Each row is one of 14 tin-doped crystals, with its change in volume per atom and distance to the site's neighbours as calculated with GFN1-xTB in tblite 0.8.0.

```
crystal	crystal structure	defect	change in volume (%)	mean distance to neighbours (Å)
Al4As3P	Pmm2	Sn-doped, cell of 32 atoms	1.97	2.5319
AlGa2As3	Imm2	Sn-doped, +0.75% biaxial strain in the (001) plane, cell of 30 atoms	1.51	2.6008
Al4Ga3As7	R3m	Sn-doped, cell of 42 atoms	1.39	2.6868
InP	Imm2	Sn-doped, −1.2% biaxial strain in the (110) plane, cell of 32 atoms	1.38	2.7514
GaAlAs2	P3m1	Sn-doped, −0.8% biaxial strain in the (0001) plane, cell of 36 atoms	1.17	2.6960
Al2Ga4As5N	Pm	Sn-doped, cell of 24 atoms	1.04	2.5934
Ga4As3P	R3m	Sn-doped, −0.5% biaxial strain in the (0001) plane, cell of 32 atoms	0.95	2.6564
GaInP2	Pmn2_1	Sn-doped, −2.25% biaxial strain in the (001) plane, cell of 32 atoms	0.55	2.5549
AlP	wurtzite	Sn-doped, cell of 36 atoms	0.47	2.6412
Ge	Pm-3m	Sn-doped, cell of 32 atoms	0.31	2.7696
In4SbAs3	P-43m	Sn-doped, cell of 32 atoms	0.30	2.7712
Al2AsP	P-3m1	Sn-doped, cell of 48 atoms	-0.04	2.7193
InAs	zinc blende	Sn-doped, cell of 32 atoms	-0.10	2.5833
In4AsP3	Cm	Sn-doped, cell of 32 atoms	-0.84	2.5586
```

Nothing in the table has a distance to the site's neighbours above that of Sn-doped In4SbAs3, 2.7712 Å, or below that of Sn-doped Al4As3P, 2.5319 Å. Sorting these crystals by distance to the site's neighbours tells us nothing clear about their change in volume per atom. Now Sn-doped GaInP2 and Sn-doped In4AsP3 are almost equal in distance to the site's neighbours, 2.5549 Å and 2.5586 Å, yet their change in volume per atom differs clearly, 0.55 % against -0.84 %.